Here we look at 10 crystals that contain selenium. The table shows their density, maximum zone-centre phonon frequency without LO shift and mean nearest-neighbour distance. We calculated these values with PBE, using CP2K 2026.2.

| crystal | structure | density (g/cm³) | max. phonon at Γ, no LO shift (cm⁻¹) | mean nearest-neighbour distance (Å) |
|---|---|---|---|---|
| TaWSe8 | P422 | 7.114 | 221 | 2.65 |
| CdHgTeSe | R3m | 6.407 | 150 | 2.76 |
| CdPbTeSe | P3m1 | 5.755 | 159 | 2.86 |
| ZrSeO | half-Heusler | 5.728 | 260 | 2.60 |
| ZrSnSe4 | P-4m2 | 5.567 | 222 | 2.70 |
| ZnHgSiSe4 | I-4 | 5.347 | 403 | 2.40 |
| CdPbSeS | P3m1 | 5.341 | 252 | 2.69 |
| MnCdSe2 | P3m1 | 4.825 | 200 | 2.59 |
| Zn3SeS2 | I-4m2 | 4.392 | 310 | 2.39 |
| GeSe2 | I-42d | 4.321 | 279 | 2.41 |

Which crystal has the highest density? The answer is TaWSe8, with 7.114 g/cm³. The lowest density is found for GeSe2, with 4.321 g/cm³. The density and the mean nearest-neighbour distance tend to move together. Where the density is higher, the mean nearest-neighbour distance is usually larger too. A few crystals may not follow this. Here is one exception. The density of TaWSe8 is 7.114 g/cm³, and that of CdPbTeSe is 5.755 g/cm³. So TaWSe8 has the higher density. But the mean nearest-neighbour distance of TaWSe8 is smaller: 2.65 Å, compared with 2.86 Å for CdPbTeSe. The same kind of exception appears with ZrSeO and CdPbSeS. With 5.728 g/cm³, ZrSeO has the higher density of the two, since CdPbSeS has 5.341 g/cm³. Its mean nearest-neighbour distance, however, is smaller. It is 2.60 Å for ZrSeO and 2.69 Å for CdPbSeS.